**Computed mean nearest-neighbour distance, formation energy and density across crystals that contain silicon**

For 15 crystals that contain silicon, the mean nearest-neighbour distance, formation energy and density were calculated with PBEsol using VASP 6.6.1, and the results are collected in the following table. No calculation is needed for the mean atomic mass, which is given by the formula.

\begin{tabular}{lrrrr}
\hline
crystal & mean nearest-neighbour distance (Å) & formation energy (eV/atom) & density (g/cm³) & mean atomic mass (u) \\
\hline
SiC (Pnnm) & 1.743 & 0.094 & 3.07 & 20.05 \\
Si9Sn (I-4m2) & 2.383 & 0.060 & 2.90 & 37.15 \\
HfSi5SnC5 (P3m1) & 1.963 & 0.120 & 5.34 & 41.47 \\
FeNiRuSi6 (Imm2) & 2.312 & -0.444 & 5.32 & 42.68 \\
NbSi3Ge2C2 (P3m1) & 2.111 & 0.095 & 5.09 & 43.31 \\
ScZrCo4Si4 (Cmmm) & 2.350 & -0.874 & 6.09 & 48.43 \\
SiSn2C3 (Cm) & 1.882 & 0.502 & 5.00 & 50.26 \\
Co2IrRuSi8 (Pmmm) & 2.322 & -0.508 & 6.43 & 52.99 \\
ZnFe2Co4Si (P4/mmm) & 2.400 & -0.266 & 8.45 & 55.11 \\
NiRuSi (P-62m) & 2.425 & -0.402 & 8.64 & 62.62 \\
NiIr3Si8 (R-3m) & 2.410 & -0.542 & 8.08 & 71.67 \\
Si7Sn9 (Cm) & 2.564 & 0.136 & 4.73 & 79.06 \\
TaSi (I-4m2) & 2.518 & 0.103 & 10.56 & 104.52 \\
YPt2Si2 (P4/nmm) & 2.552 & -1.156 & 10.53 & 107.05 \\
Ir3Si (Cu3Au type) & 2.683 & -0.183 & 18.38 & 151.19 \\
\hline
\end{tabular}

Where the mean atomic mass is higher, the density is mostly higher too. An exception to the tendency is found in Si7Sn9 and ScZrCo4Si4, where the mean atomic mass is higher for Si7Sn9 (79.06 u versus 48.43 u) while the density of Si7Sn9 is lower (4.73 g/cm³ versus 6.09 g/cm³). In the comparison of Si7Sn9 and ScZrCo4Si4, the heavier atoms belong to Si7Sn9, yet the lower density does too. Its atoms take up more room (27.8 Å³ against 13.2 Å³), and that accounts for the difference. With 18.38 g/cm³, Ir3Si shows the highest density of the set, whereas Si9Sn, at 2.90 g/cm³, shows the lowest density.